Calculated mean nearest-neighbour distance, formation energy and density for crystals of space group C2/m

For 11 crystals of space group C2/m, the mean nearest-neighbour distance, formation energy and density below were calculated with rVV10 in the unnamed code. Mean atomic masses are taken from the formula and were not calculated.

| crystal | mean nearest-neighbour distance (Å) | mean atomic mass (u) | formation energy (eV/atom) | density (g/cm³) |
|---|---|---|---|---|
| HfTaNb2S8 | 2.50 | 66.81 | -1.2710 | 5.40 |
| HfPtS4 | 2.48 | 83.64 | -0.9971 | 6.51 |
| Hf2Te3S | 2.73 | 128.64 | -0.9668 | 6.98 |
| TaMo2S6 | 2.44 | 62.80 | -0.9331 | 5.37 |
| VMoS4 | 2.39 | 45.86 | -0.8470 | 4.23 |
| B4PN3 | 1.51 | 14.53 | -0.6483 | 2.17 |
| Ga2S5 | 2.31 | 42.82 | -0.4698 | 3.23 |
| Bi2TeSe2 | 2.99 | 140.70 | -0.3367 | 7.28 |
| NiPS4 | 2.11 | 36.32 | -0.3177 | 3.09 |
| BiAsTe3 | 2.97 | 133.34 | -0.0841 | 6.66 |
| TeH4C9N2 | 1.28 | 16.73 | 0.0971 | 2.53 |

The largest mean nearest-neighbour distance belongs to Bi2TeSe2, the smallest to TeH4C9N2. The mean atomic mass tends to be higher where the mean nearest-neighbour distance is larger. HfTaNb2S8 runs against this: its mean nearest-neighbour distance is larger than that of HfPtS4 (2.50 Å against 2.48 Å), but its mean atomic mass is lower (66.81 u against 83.64 u).